**Overview of formation energy, volume per atom and density for crystals of space group Cmmm**

I've put the formation energy, volume per atom and density of 11 crystals of space group Cmmm into the table below. The figures come from PBE calculations run in VASP. The mean atomic mass isn't a calculated result, of course: it follows directly from the formula.

| crystal | formation energy (eV/atom) | volume per atom (Å³) | density (g/cm³) | mean atomic mass (u) |
|---|---|---|---|---|
| NaBiS2 | -0.7397 | 24.3 | 5.06 | 74.02 |
| Pb4Te3S | -0.2293 | 31.3 | 8.25 | 155.46 |
| La2CdCu2 | -0.2754 | 24.7 | 6.95 | 103.46 |
| Ru3PbO8 | -0.9718 | 11.7 | 7.52 | 53.20 |
| NiCu | 0.0625 | 11.4 | 8.89 | 61.12 |
| Ag3Au | -0.0393 | 17.8 | 12.13 | 130.15 |
| Nb2O5 | -2.6891 | 14.0 | 4.49 | 37.97 |
| VNi3Si8 | -0.2291 | 13.9 | 4.49 | 37.64 |
| Al4As3N | -0.1371 | 16.3 | 4.42 | 43.34 |
| MgPd3 | -0.4542 | 15.6 | 9.14 | 85.89 |
| Ba4SnPbO8 | -2.1891 | 17.6 | 6.77 | 71.66 |

Of all the crystals here, Pb4Te3S has the largest volume per atom (31.3 Å³) and NiCu the smallest (11.4 Å³). If you compare two crystals, the one with the higher mean atomic mass usually has the larger volume per atom as well. Take NiCu and Nb2O5, which do not fit: the mean atomic mass of NiCu is higher (61.12 u, against 37.97 u for Nb2O5), whilst its volume per atom is smaller (11.4 Å³, against 14.0 Å³). MgPd3 is another exception: its mean atomic mass is higher than that of Ba4SnPbO8 (85.89 u against 71.66 u), yet its volume per atom is smaller (15.6 Å³ against 17.6 Å³).